Point defects in crystals that contain gold: calculated change in volume per atom and distance to the site's neighbours

Using PBEsol in Quantum ESPRESSO 7.5, we computed the change in volume per atom and distance to the site's neighbours of 16 point defects in crystals that contain gold. The table summarizes what came out.

| crystal | crystal structure | defect | change in volume (%) | mean distance to neighbours (Å) |
|---|---|---|---|---|
| CsAu3O2 | P-3m1 | 16.7% Ba | -3.079 | 3.8118 |
| RbAu | CsCl type | 6.25% Pt | -1.078 | 3.4008 |
| Hf2Au | I4/mmm | Zr-doped, −0.75% biaxial strain in the (001) plane, cell of 27 atoms | 0.120 | 3.0700 |
| InAg3Au | R3m | 25% Hg, +1.5% biaxial strain in the (0001) plane | 0.844 | 2.9567 |
| ScAuSi | P-6m2 | 25% Ti | -2.697 | 2.9179 |
| Ag3Au | P-6m2 | 25% Pt | -0.799 | 2.8605 |
| Ga2InAu2 | P6_3/mmc | 25% Cd | 3.020 | 2.8216 |
| CuAuSn2 | P3m1 | 16.7% Pb | 1.616 | 2.8121 |
| CuAu2Sn3 | P6_3/mmc | 25% Ga | 0.822 | 2.7901 |
| MgTiAu2Ge2 | R3m | 25% Sb | 3.572 | 2.7728 |
| NbAu3Te4 | P-43m | Mg-doped, cell of 32 atoms | 1.360 | 2.7361 |
| AgAuF4 | I4/mcm | K-doped, cell of 24 atoms | 3.876 | 2.6499 |
| ZnAuP3 | C2/m | 25% Al | -0.228 | 2.6301 |
| InAuO2 | R-3m | 25% N | -0.196 | 2.1260 |
| V2AuSbO7 | C2 | 16.7% Ti | -1.824 | 1.8324 |
| LaAuO2 | R-3m | 14.3% Ni | -1.471 | 1.7586 |

Of the crystals listed, CsAu3O2 with 16.7% Ba has the largest distance to the site's neighbours (3.8118 Å) and LaAuO2 with 14.3% Ni has the smallest distance to the site's neighbours (1.7586 Å). No clear trend links distance to the site's neighbours to change in volume per atom in this set of crystals.